This screening covered 13 elemental crystals. Their density and mean nearest-neighbour distance were computed with rSCAN in VASP 6.6.1 and are collected in the table.

```
crystal  structure  density (g/cm³)  mean nearest-neighbour distance (Å)
S           P3_121             1.96                                 2.06
Si         diamond             2.32                                 2.35
Al           I-43d             2.60                                 2.77
Al          I4/mmm             2.81                                 2.81
Si        I4_1/amd             3.08                                 2.47
Ti             fcc             4.64                                 2.89
Sn         diamond             5.56                                 2.85
Te          P3_121             5.85                                 2.84
La             fcc             6.24                                 3.74
Zn           I-43d             7.09                                 2.66
In             fcc             7.20                                 3.35
Cd             hcp             8.62                                 2.99
Ta             fcc            16.14                                 2.98
```

S and La mark the lower and upper limits of the mean nearest-neighbour distance, with 2.06 Å and 3.74 Å respectively. There is a general trend for the mean nearest-neighbour distance and the density to rise together, although it does not hold for every crystal.

The rule does not hold for every pair. Although Ti has the larger mean nearest-neighbour distance (2.89 Å, compared with 2.66 Å for Zn), its density of 4.64 g/cm³ is lower than the 7.09 g/cm³ of Zn. Cd and Ta have nearly the same mean nearest-neighbour distance (2.99 Å and 2.98 Å), but their density differs clearly: 8.62 g/cm³ against 16.14 g/cm³.